Minimum optical phonon frequency, density, maximum zone-centre phonon frequency without LO shift and band gap computed for a set of crystals that contain barium

For 7 crystals that contain barium, the minimum optical phonon frequency, density, maximum zone-centre phonon frequency without LO shift and band gap were calculated with r2SCAN using the unnamed code, and the results are given below.

```
crystal,structure,min. optical phonon at Γ (cm⁻¹),density (g/cm³),"max. phonon at Γ, no LO shift (cm⁻¹)",band gap (eV)
Ba2TaGaO6,P4/mmm,87,7.8,706.78,1.6
BaPd2As2,P4/mmm,75,7.5,216.92,0.0
BaSrHfTiO6,F-43m,-51,6.9,821.76,3.0
BaSn2,CdI2 type,86,5.8,155.91,0.0
Ba2SrTi3O9,Pmm2,-107,5.7,750.45,2.3
Ba5SeS4,C2/m,60,4.4,214.06,2.5
BaAl2,cubic Laves,98,4.1,239.53,0.0
```

- The minimum optical phonon frequency of Ba2TaGaO6 (87 cm⁻¹) was close to that of BaSn2 (86 cm⁻¹). Their band gap, however, was clearly different, at 1.6 eV and 0.0 eV.
- Minimum optical phonon frequency and band gap tended to move in opposite directions: where the minimum optical phonon frequency was higher, the band gap was mostly smaller.
- Ba2TaGaO6 was an exception when compared with BaPd2As2. Its minimum optical phonon frequency was higher, 87 cm⁻¹ against 75 cm⁻¹, and yet its band gap was larger, 1.6 eV against 0.0 eV.
- Of the entries, 3 contain oxygen. Their mean band gap was 2.3 eV, compared with 0.6 eV for the others.

In the phonon table, negative frequencies were used to denote imaginary frequencies. An imaginary frequency indicated that the structure was not stable in the form that was calculated.